Table of volume per atom and formation energy for crystals that contain titanium

The following data cover 12 crystals that contain titanium. For each, the table gives the volume per atom and formation energy, calculated with PBEsol in GPAW.

<table>
<tr><th>crystal</th><th>structure</th><th>volume per atom (Å³)</th><th>formation energy (eV/atom)</th></tr>
<tr><td>Ti2TaCu3</td><td>P3m1</td><td>14.437</td><td>0.1555</td></tr>
<tr><td>TiTaAlMo</td><td>F-43m</td><td>16.018</td><td>-0.2115</td></tr>
<tr><td>TiW5N6</td><td>C2/m</td><td>10.359</td><td>-0.3906</td></tr>
<tr><td>ZrTiSi2Ge2</td><td>C2</td><td>15.849</td><td>-0.5853</td></tr>
<tr><td>TiNiSi</td><td>P-62m</td><td>12.827</td><td>-0.8691</td></tr>
<tr><td>TiV2N</td><td>P4/nmm</td><td>11.456</td><td>-0.9749</td></tr>
<tr><td>Ti6SeS5</td><td>P-6m2</td><td>14.648</td><td>-1.5269</td></tr>
<tr><td>CaTi2S4</td><td>P2/m</td><td>19.195</td><td>-1.6709</td></tr>
<tr><td>TiHgO3</td><td>Imma</td><td>11.343</td><td>-1.9469</td></tr>
<tr><td>Sr2TiMnO6</td><td>P4/mmm</td><td>11.388</td><td>-2.7831</td></tr>
<tr><td>CaZrTiPbO6</td><td>Aem2</td><td>13.077</td><td>-2.8342</td></tr>
<tr><td>HfTi3O8</td><td>P3m1</td><td>25.665</td><td>-3.0225</td></tr>
</table>

Sorting the table by the volume per atom leaves the formation energy without any clear pattern. A similar volume per atom does not guarantee a similar formation energy. For TiV2N and Sr2TiMnO6 the volume per atom is 11.456 Å³ and 11.388 Å³, while the formation energy is -0.9749 eV/atom and -2.7831 eV/atom. Of the crystals listed, HfTi3O8 has the largest volume per atom, at 25.665 Å³, and TiW5N6 has the smallest volume per atom, at 10.359 Å³. These results do not tell us whether every crystal here can be made. A few of them exist only on paper.